**Calculated transverse speed of sound, elastic constant C13 and maximum zone-centre phonon frequency without LO shift of crystals that contain cadmium**

The table below lists the transverse speed of sound, elastic constant C13 and maximum zone-centre phonon frequency without LO shift of 14 crystals that contain cadmium, which I calculated with SevenNet-0 in SevenNet 0.13.0.

```
crystal      structure  transverse speed of sound (km/s)  C13 (GPa)  max. phonon at Γ, no LO shift (cm⁻¹)
Mg6CdSn         P4/mmm                             1.396       32.3                                   204
Mg2ZnCd2Te5        R3m                             1.554       26.5                                   253
Cd6TeSeS4         P3m1                             1.647       33.9                                   265
Zn4CdS5          I-4m2                             2.552       56.0                                   289
ZnCd2HgS4         P3m1                             1.758       37.8                                   290
CdCu3S4           P3m1                             1.693       58.5                                   294
AlGaCdSe4          I-4                             1.825       23.1                                   336
CdO           wurtzite                             1.712       71.8                                   419
TiCdSO2         P4/mmm                             3.827       53.0                                   428
MgCd2NiO4         P3m1                             1.978       80.6                                   502
LiMg2Cd3O8         R3m                             2.270       59.9                                   510
MgCd2CoO4         P3m1                             2.047       80.1                                   528
ScAlCd4O7     P6_3/mmc                             2.112       96.1                                   602
Ba3V2CdO9        P-3m1                             2.738       77.5                                   761
```

Crystals with a higher maximum zone-centre phonon frequency without LO shift tend to have a higher transverse speed of sound as well, although the trend is not without exceptions. This does not hold for CdO and Zn4CdS5. Although the maximum zone-centre phonon frequency without LO shift of CdO is higher (419 cm⁻¹ compared with 289 cm⁻¹), its transverse speed of sound of 1.712 km/s is lower than the 2.552 km/s of Zn4CdS5. The mean transverse speed of sound is 2.383 km/s among the 7 crystals that contain oxygen and 1.775 km/s among the others. I obtain the highest transverse speed of sound for TiCdSO2, with 3.827 km/s, and the lowest for Mg6CdSn, with 1.396 km/s.